Calculated values of product of resistivity and mean free path, Grüneisen parameter and longitudinal speed of sound follow for 6 elemental crystals. Method: PBEsol. Program: VASP 6.6.1.

```
crystal	structure	resistivity × mean free path (×10⁻¹⁶ Ω m²)	Grüneisen parameter at 300 K	longitudinal speed of sound (km/s)
Ru	hcp	4.6	2.09	7.12
Al	I4/mmm	5.1	2.03	6.72
Os	hcp	5.5	2.19	6.00
Cr	bcc	5.7	1.62	7.72
Re	hcp	5.8	2.37	5.53
Ag	hcp	8.2	2.47	3.91
```

A higher longitudinal speed of sound tends to go with a smaller Grüneisen parameter, though not in every case. Ru goes against this. Its longitudinal speed of sound is higher than that of Al (7.12 km/s against 6.72 km/s), yet its Grüneisen parameter is larger (2.09 against 2.03). Ag has the largest Grüneisen parameter in the table, at 2.47, and Cr the smallest, at 1.62.